## Calculated elastic constant C12 and mean nearest-neighbour distance across crystals that contain sulfur

The table lists the elastic constant C12 and mean nearest-neighbour distance of 15 crystals that contain sulfur, which we calculate with MACE-MPA-0 in MACE 0.3.16.

| crystal | C12 (GPa) | mean nearest-neighbour distance (Å) |
|---|---|---|
| Sn3Se2S (P-3m1) | 32 | 2.9792 |
| Cd4Hg2Te5S (P3m1) | 27 | 2.7998 |
| GeSnTeS (R3m) | 24 | 2.7995 |
| Cd4SnTeS4 (R3m) | 48 | 2.7971 |
| ScCdSbS (R3m) | 27 | 2.6063 |
| Sc3S2 (R-3m) | 32 | 2.5816 |
| LaCu2PS2 (I4/mmm) | 43 | 2.5331 |
| NaAgS (I4/mmm) | 28 | 2.4972 |
| Zn3Se2S (I-4m2) | 27 | 2.4324 |
| Na4OsSN2 (P4/mmm) | 58 | 2.3727 |
| MgHgSi2S6 (R3) | 75 | 2.3461 |
| LiCdAgSiS4 (I-4) | 42 | 2.2959 |
| Cu4SeS3 (P3m1) | 61 | 2.2800 |
| RuPbSO2 (P4/mmm) | 183 | 2.2660 |
| YTiSO2 (P4/mmm) | 147 | 2.1986 |

Where the elastic constant C12 is higher, the mean nearest-neighbour distance is usually smaller. An exception is Cd4SnTeS4, whose elastic constant C12 of 48 GPa is higher than that of Zn3Se2S (27 GPa), while its mean nearest-neighbour distance, 2.7971 Å, is larger than that of Zn3Se2S, 2.4324 Å. A similar exception appears for Sn3Se2S and ScCdSbS: the elastic constant C12 of Sn3Se2S is higher than that of ScCdSbS (32 GPa against 27 GPa), but the mean nearest-neighbour distance of Sn3Se2S is larger (2.9792 Å against 2.6063 Å). The table places Sn3Se2S at the top in mean nearest-neighbour distance, with 2.9792 Å, and YTiSO2 at the bottom, with 2.1986 Å.